Crystals of space group Pm: band gap and effective electron mass

For 12 crystals of space group Pm, band gap and effective electron mass were computed at the PBEsol level using VASP and are summarized in the table. Geometries were taken from a preceding PBE relaxation.

```
crystal    band gap (eV)  electron mass (mₑ)
Ge3Sn3N8            0.49                0.14
Ta2NbVO10           1.40                1.94
Si13Ge3             0.46                0.26
MgZn7O8             0.86                0.16
Si2GeSnO8           1.96                0.30
Rb3KCl2F2           4.58                0.50
Ge5SnN8             1.28                0.20
HfSi4GeN8           2.67                0.65
TaNb3O10            2.51                1.12
Mg3Cd5O8            0.54                0.16
CsSrI2Cl            3.76                0.34
Al2InBN4            1.96                0.27
```

Among the listed crystals, effective electron mass is largest for Ta2NbVO10 (1.94 mₑ) and smallest for Ge3Sn3N8 (0.14 mₑ). Crystals with a larger band gap tend to have a larger effective electron mass. CsSrI2Cl deviates from this trend: its band gap (3.76 eV) exceeds that of Ta2NbVO10 (1.40 eV), yet its effective electron mass (0.34 mₑ) is smaller than that of Ta2NbVO10 (1.94 mₑ).